### Computed minimum direct gap, ionisation energy and electron affinity for films that contain silicon

Here we have 11 films that contain silicon, and for each one the table lists the minimum direct gap, ionisation energy and electron affinity, all calculated with PBE in VASP 6.6.1.

| crystal | crystal structure | film | minimum direct gap (eV) | ionisation energy (eV) | electron affinity (eV) |
|---|---|---|---|---|---|
| SiSn(11-20) | R-3m | 6.4 Å, H-capped | 1.28 | 4.82 | 3.61 |
| TiSiO4(100) | Cmmm | 9.4 Å | 0.66 | 7.44 | 6.78 |
| Si3Ge(100) | P2/m | 12.8 Å, H-capped | 1.00 | 4.69 | 3.82 |
| Si2Ge(100) | C2/m | 5.9 Å, H-capped | 1.52 | 4.88 | 3.36 |
| TiPdSi2(010) | Pmc2_1 | 4.8 Å | 0.29 | 4.68 | 4.45 |
| SiGeSn(010) | Cm | 8.4 Å, H-capped | 1.28 | 4.66 | 3.52 |
| Si2Ge3Sn(100) | I-4m2 | 4.1 Å, H-capped | 1.38 | 4.72 | 3.34 |
| TiSiC2(11-20) | R3m | 8.0 Å | 0.82 | 4.22 | 3.56 |
| Si3Ge4C(11-20) | P3m1 | 7.6 Å | 0.55 | 4.76 | 4.45 |
| SiC(110) | zinc blende | 12.4 Å, H-capped | 1.82 | 5.07 | 3.25 |
| Si3Sn(11-20) | R3m | 8.1 Å, H-capped | 1.18 | 4.69 | 3.52 |

Nothing in the table has a minimum direct gap above that of SiC(110), 1.82 eV, or below that of TiPdSi2(010), 0.29 eV. As a rough rule in this table, a larger minimum direct gap goes along with a smaller electron affinity, with some exceptions. Not every pair fits. With 1.28 eV, SiSn(11-20) has a larger minimum direct gap than Si3Sn(11-20) (1.18 eV), and still its electron affinity of 3.61 eV is larger than that of Si3Sn(11-20), 3.52 eV.